Films with (010) faces that contain oxygen and their ionisation energy and minimum direct gap

We worked through 11 films with (010) faces that contain oxygen in Quantum ESPRESSO, computing the ionisation energy and minimum direct gap of each with PBE, and the results went into the table below.

```
crystal         crystal structure                    film  ionisation energy (eV)  minimum direct gap (eV)
LuTaO4(010)                    Pc                   5.1 Å                   7.466                      3.9
YNbO4(010)                   C2/c                  16.6 Å                   7.122                      3.4
Ta2O5(010)                   Pmmn                   6.6 Å                   5.617                      3.0
LaLuO3(010)                P2_1/m                   5.6 Å                   3.876                      2.6
MgSn2O3(010)               P2_1/m                   4.0 Å                   4.820                      2.1
NbVO5(010)                     Cm                   9.3 Å                   6.767                      1.9
Si2TeC2O7(010)                  –  8 Å, Te at the surface                   5.296                      1.8
Mg2ZnO3(010)                 C2/m                  13.6 Å                   5.162                      1.6
Ti2N2O(010)                    Cc                   5.2 Å                   5.841                      1.6
GePbO4(010)                  Cmmm                   6.9 Å                   7.574                      0.4
Au2O3(010)                   Fdd2                  13.0 Å                   6.540                      0.3
```

Of all the crystals, GePbO4(010) had the highest ionisation energy, 7.574 eV, and LaLuO3(010) had the lowest ionisation energy, 3.876 eV. Here minimum direct gap did not follow ionisation energy in either direction in any clear way. LuTaO4(010) and GePbO4(010) had nearly the same ionisation energy, 7.466 eV and 7.574 eV, but clearly different minimum direct gaps, 3.9 eV and 0.4 eV.